The table below lists the degree of spin polarisation near the Fermi level and net spin moment per atom of 8 crystals of space group P-62m, calculated with r2SCAN in the unnamed plane-wave code. All structures were relaxed with PBE before these calculations were carried out.

| crystal | degree of spin polarisation (%) | net moment per atom (μB) |
|---|---|---|
| CrFeAs | 42.6 | 1.7 |
| CrCuAs | 98.0 | 1.3 |
| CrCoAs | 23.3 | 1.3 |
| MnNiP | 22.7 | 1.1 |
| ScFeGe | 18.2 | 0.9 |
| HfFeGe | 72.4 | 0.7 |
| FeReAs | 16.7 | 0.3 |
| Zr6MnTe2 | 7.6 | 0.2 |

A larger net spin moment per atom mostly goes together with a higher degree of spin polarisation near the Fermi level in this table. A counterexample is given by CrCoAs and HfFeGe. Although CrCoAs has the larger net spin moment per atom (1.3 μB against 0.7 μB), a lower degree of spin polarisation near the Fermi level is obtained for it (23.3 % against 72.4 %).